The following bulk modulus and Young's modulus of 8 crystals of space group Cm come from calculations I ran in UPET 0.3.1 with PET-MAD-S 1.6+D3(BJ).

```
crystal       bulk modulus (GPa)  Young's modulus (GPa)
Nb2Br5Cl3                   17.0                   21.9
Sb4TeSe3S2                  27.9                   35.1
Bi3SbTe3SeS2                29.9                   39.9
SbP5                        27.6                   51.5
Bi2Sb2Se3S3                 38.0                   55.9
Zn6Te5S                     52.7                   66.1
W4Se5O3                     50.8                   76.8
Sc2GaIn3N6                 204.9                  282.2
```

On the whole, the Young's modulus rises with the bulk modulus, though not for every pair. Sb4TeSe3S2 goes against this. Its bulk modulus is higher than that of SbP5 (27.9 GPa against 27.6 GPa), yet its Young's modulus is lower (35.1 GPa against 51.5 GPa). At the top end of Young's modulus is Sc2GaIn3N6 with 282.2 GPa. At the bottom end is Nb2Br5Cl3 with 21.9 GPa.